# Density, formation energy and volume per atom in crystals of two elements, computed values

For 10 crystals of two elements, density, formation energy and volume per atom were computed using PBEsol in Quantum ESPRESSO, and the results are collected below. Mean atomic masses come from the formulas, not from the calculations.

| crystal | structure | density (g/cm³) | formation energy (eV/atom) | volume per atom (Å³) | mean atomic mass (u) |
|---|---|---|---|---|---|
| Co2P | Pnma | 8.073 | -0.59 | 10.21 | 49.61 |
| NiCu5 | Cmmm | 9.404 | 0.00 | 11.08 | 62.74 |
| Pt5B4 | P6_3/mmc | 16.343 | -0.07 | 11.50 | 113.18 |
| GeC | P6_3mc | 5.922 | 0.37 | 11.87 | 42.32 |
| TiNi | CsCl type | 6.762 | -0.36 | 13.08 | 53.28 |
| Cu2Ge | P4/nmm | 8.318 | 0.02 | 13.29 | 66.57 |
| IrMo | Pmma | 16.508 | -0.34 | 14.49 | 144.09 |
| NbAl5 | P6_322 | 3.941 | -0.21 | 16.00 | 37.97 |
| Ag3As | P6_3/mmc | 9.077 | 0.13 | 18.23 | 99.63 |
| ZnHg3 | Cu3Au type | 13.336 | 0.09 | 20.77 | 166.79 |

Sorting by density puts the crystals roughly, but not strictly, in order of rising mean atomic mass. Not every pair fits. Co2P has 8.073 g/cm³ for the density and TiNi has 6.762 g/cm³, but the mean atomic mass of Co2P (49.61 u) is lower than that of TiNi (53.28 u). More room per atom (13.08 Å³ against 10.21 Å³) makes TiNi less dense than Co2P, even though its atoms are heavier. That follows from density being mean atomic mass divided by volume per atom. At 16.508 g/cm³, the density of IrMo is the highest in the set, while NbAl5 sits at the bottom with 3.941 g/cm³.